Chlorine interstitials: maximum shift of a host atom, gap between filled and empty levels and defect formation energy

For 8 chlorine interstitials, the maximum shift of a host atom, gap between filled and empty levels and defect formation energy given below were obtained from PBEsol calculations carried out in VASP.

| crystal | crystal structure | defect | max. shift of a host atom (Å) | gap between filled and empty levels (eV) | defect formation energy (eV) |
|---|---|---|---|---|---|
| BaSrCl4 | P4/mmm | Cl interstitial, cell of 25 atoms | 0.1 | 0.021 | 1.01 |
| Na2CdCl4 | Pbam | Cl interstitial, cell of 29 atoms | 0.3 | 0.069 | 1.19 |
| CsCl | CsCl type | Cl interstitial, cell of 33 atoms | 0.6 | 0.613 | 1.15 |
| CaCl2 | Pnnm | Cl interstitial, cell of 25 atoms | 0.7 | 0.482 | 4.62 |
| Li2AgCl3 | Immm | Cl interstitial, cell of 31 atoms | 1.2 | 0.000 | 1.21 |
| MgAg6Cl8 | Fm-3m | Cl interstitial, cell of 31 atoms | 2.2 | 0.000 | 0.88 |
| CsAuCl3 | I4/mmm | Cl interstitial, cell of 31 atoms | 2.4 | 0.000 | 0.60 |
| La2NCl3 | Ibam | Cl interstitial, cell of 25 atoms | 2.9 | 0.000 | 0.58 |

A larger gap between filled and empty levels is, for most entries, accompanied by a smaller maximum shift of a host atom. This does not apply to every pair. The Cl interstitial in CsCl has a larger gap between filled and empty levels than the Cl interstitial in BaSrCl4 (0.613 eV and 0.021 eV) and nevertheless a larger maximum shift of a host atom (0.6 Å and 0.1 Å). Defect energies are for neutral defects, with atoms exchanged with the pure elements.